### Crystals of space group R-3m that contain bromine: density and band gap

The density and band gap of 7 crystals of space group R-3m that contain bromine were calculated with r2SCAN, using VASP, and are collected in the table.

| crystal | density (g/cm³) | band gap (eV) |
|---|---|---|
| TlBr2 | 6.121 | 0.0 |
| Ag2BrCl | 6.041 | 1.3 |
| RbAgBr2 | 4.690 | 2.7 |
| Na2IBr | 3.507 | 4.1 |
| K2IBr | 2.950 | 4.4 |
| K2BrF | 2.791 | 4.7 |
| Rb2BrCl | 3.071 | 5.0 |

- On the whole, the density is lower where the band gap is larger.
- Rb2BrCl and K2IBr go against this: Rb2BrCl has the larger band gap (5.0 eV against 4.4 eV), yet its density is higher (3.071 g/cm³ against 2.950 g/cm³).
- The density ranges from 2.791 g/cm³ for K2BrF to 6.121 g/cm³ for TlBr2.